The table lists Debye temperature, band gap and longitudinal speed of sound for 6 crystals of three elements. All values were calculated with r2SCAN in VASP.

| crystal | structure | elastic Debye temperature (K) | band gap (eV) | longitudinal speed of sound (km/s) |
|---|---|---|---|---|
| Y2GaN3 | I4/mmm | 593.5 | 1.16 | 7.2 |
| LaGaO3 | cubic perovskite | 589.6 | 3.87 | 7.1 |
| Al4Sb3P | Pmm2 | 337.1 | 0.92 | 5.3 |
| GaInSb2 | P-4m2 | 226.3 | 0.00 | 3.8 |
| LaPt2Sn | P4/mmm | 159.9 | 0.00 | 3.4 |
| LaTlHg2 | Heusler | 110.1 | 0.00 | 2.5 |

The mean band gap is 1.68 eV among the 3 crystals that contain gallium. It is 0.31 eV among the others. As a tendency, a larger band gap goes with a higher Debye temperature. The tendency does not hold for LaGaO3 and Y2GaN3. LaGaO3 has a larger band gap (3.87 eV vs. 1.16 eV). Its Debye temperature is nonetheless lower (589.6 K vs. 593.5 K).